# Table of mean nearest-neighbour distance and density for crystals of space group P4/mmm that contain lanthanum

Included here are 10 crystals of space group P4/mmm that contain lanthanum, each with its mean nearest-neighbour distance and density. The calculations were carried out in Quantum ESPRESSO at the LDA level.

```
crystal    mean nearest-neighbour distance (Å)  density (g/cm³)
SrLa                                      3.69              4.8
La2SbAs                                   3.12              6.5
La2PTe                                    3.07              6.2
La2TeS                                    3.05              6.4
LaYSe2                                    2.91              6.5
LaPbS2                                    2.91              6.9
KLaSn2O6                                  2.16              6.5
La2ScGaO6                                 2.09              6.8
La2ScFeO6                                 2.06              6.8
La2MnAlO6                                 2.03              7.1
```

Sorting the table by density shows that the mean nearest-neighbour distance is mostly smaller where the density is higher, though not in every case. The trend does not hold for La2SbAs and La2TeS. Although La2SbAs has the higher density of the two (6.5 g/cm³ versus 6.4 g/cm³), its mean nearest-neighbour distance of 3.12 Å is larger than that of La2TeS (3.05 Å). SrLa has the largest mean nearest-neighbour distance of all entries, at 3.69 Å. At the other end is La2MnAlO6, with 2.03 Å.